Density, volume per atom and effective hole mass of crystals of space group Imm2 from calculation

We calculated the density, volume per atom and effective hole mass of 6 crystals of space group Imm2 with PBE+D3(BJ), using the unnamed plane-wave code, and collect the results in the table below.

| crystal | density (g/cm³) | volume per atom (Å³) | hole mass (mₑ) |
|---|---|---|---|
| W3MoO8 | 9.305 | 11.533 | 0.480 |
| W3MoS8 | 7.187 | 17.404 | 0.659 |
| Li3AgAuCl5 | 4.549 | 18.357 | 2.136 |
| CsRb5O6 | 3.951 | 22.986 | 2.536 |
| CsRbO2 | 4.256 | 24.420 | 1.986 |
| Cs5RbO6 | 4.544 | 25.762 | 1.839 |

- In general, the density decreases as the effective hole mass increases, so that a larger effective hole mass mostly goes with a lower density.
- Comparing Li3AgAuCl5 and CsRbO2 shows a deviation from this behaviour, since Li3AgAuCl5 combines a larger effective hole mass (2.136 mₑ against 1.986 mₑ) with a density that is higher (4.549 g/cm³ against 4.256 g/cm³).
- With an effective hole mass of 2.536 mₑ, CsRb5O6 stands at the upper end of the range, while W3MoO8, at 0.480 mₑ, marks the lower end.
- For the 3 crystals that contain rubidium, we obtain a mean effective hole mass of 2.120 mₑ, while the rest average 1.092 mₑ.